Table of formation energy and volume per atom for crystals that contain cadmium

Below are formation energy and volume per atom of 14 crystals that contain cadmium. All values were calculated with LAK in VASP.

```json
[
  {"crystal": "La2CdSiO6 (R-3)", "formation energy (eV/atom)": -3.06, "volume per atom (Å³)": 12.722},
  {"crystal": "HfCdMoO6 (P312)", "formation energy (eV/atom)": -2.57, "volume per atom (Å³)": 13.070},
  {"crystal": "Mg3CdO4 (P-4m2)", "formation energy (eV/atom)": -2.50, "volume per atom (Å³)": 13.067},
  {"crystal": "AlInCdO4 (R3m)", "formation energy (eV/atom)": -2.24, "volume per atom (Å³)": 12.606},
  {"crystal": "BaCdC2O6 (R-3m)", "formation energy (eV/atom)": -2.04, "volume per atom (Å³)": 13.969},
  {"crystal": "KCdGeO3F (P-6m2)", "formation energy (eV/atom)": -1.70, "volume per atom (Å³)": 17.570},
  {"crystal": "Cs4CdPb3Br12 (Im-3m)", "formation energy (eV/atom)": -1.66, "volume per atom (Å³)": 40.661},
  {"crystal": "Ti2CdN2 (P4mm)", "formation energy (eV/atom)": -0.90, "volume per atom (Å³)": 17.271},
  {"crystal": "CdPbS2 (P4/mmm)", "formation energy (eV/atom)": -0.70, "volume per atom (Å³)": 24.981},
  {"crystal": "CdHgTeSe (Pmm2)", "formation energy (eV/atom)": -0.37, "volume per atom (Å³)": 34.290},
  {"crystal": "CdHg3SeS3 (Amm2)", "formation energy (eV/atom)": -0.27, "volume per atom (Å³)": 28.310},
  {"crystal": "CdSnP2 (I-42d)", "formation energy (eV/atom)": -0.22, "volume per atom (Å³)": 26.687},
  {"crystal": "ZrCd (P4/nmm)", "formation energy (eV/atom)": -0.09, "volume per atom (Å³)": 23.486},
  {"crystal": "Mg2CdPb (F-43m)", "formation energy (eV/atom)": 0.13, "volume per atom (Å³)": 25.971}
]
```

A larger volume per atom generally goes with a higher formation energy here, though not in every case. Cs4CdPb3Br12 and ZrCd go against this: Cs4CdPb3Br12 has the larger volume per atom (40.661 Å³ against 23.486 Å³) but the lower formation energy (-1.66 eV/atom against -0.09 eV/atom).

CdHgTeSe is another exception: its volume per atom is larger than that of Mg2CdPb (34.290 Å³ against 25.971 Å³), yet its formation energy is lower (-0.37 eV/atom against 0.13 eV/atom). The 6 crystals that contain oxygen have a mean volume per atom of 13.834 Å³, the rest 27.707 Å³. Of all entries, Cs4CdPb3Br12 has the largest volume per atom, 40.661 Å³, and AlInCdO4 the smallest volume per atom, 12.606 Å³.